Computed net spin moments per atom for crystals that contain platinum

The table lists the net spin moments per atom of 12 crystals that contain platinum, calculated with PW91 in SIESTA. The structures had been relaxed with PBE before these calculations. Mean atomic masses follow directly from the formulas and are not calculation results.

| crystal | net moment per atom (μB) | mean atomic mass (u) |
|---|---|---|
| MnFe6Pt (Cmmm) | 2.3 | 73.14 |
| Fe6Co4NiPt (C2/m) | 2.1 | 68.71 |
| Fe3Co2Pt (Cmmm) | 2.1 | 80.08 |
| FeNiPt2 (P4/mmm) | 1.2 | 126.17 |
| Fe2NiCuPt4 (Pmma) | 1.1 | 126.78 |
| Fe2NiCuPt4 (P4/mmm) | 1.1 | 126.78 |
| FeCuPt2 (P4/mmm) | 1.0 | 127.39 |
| Ni3Pt (Cu3Au type) | 0.6 | 92.79 |
| Cs4PtRuF12 (P-3m1) | 0.1 | 58.65 |
| Cs4PtRhF12 (P-3m1) | 0.1 | 58.76 |
| FePt3 (P4/mmm) | 0.0 | 160.27 |
| FePt (P4/mmm) | 0.0 | 125.46 |

FeNiPt2 and FePt have nearly the same mean atomic mass, 126.17 u and 125.46 u, but their net spin moment per atom differs clearly, 1.2 μB against 0.0 μB. The values of net spin moment per atom scatter without a clear dependence on mean atomic mass. Averaged over the 9 crystals that contain iron, the net spin moment per atom is 1.2 μB, against 0.3 μB for the rest.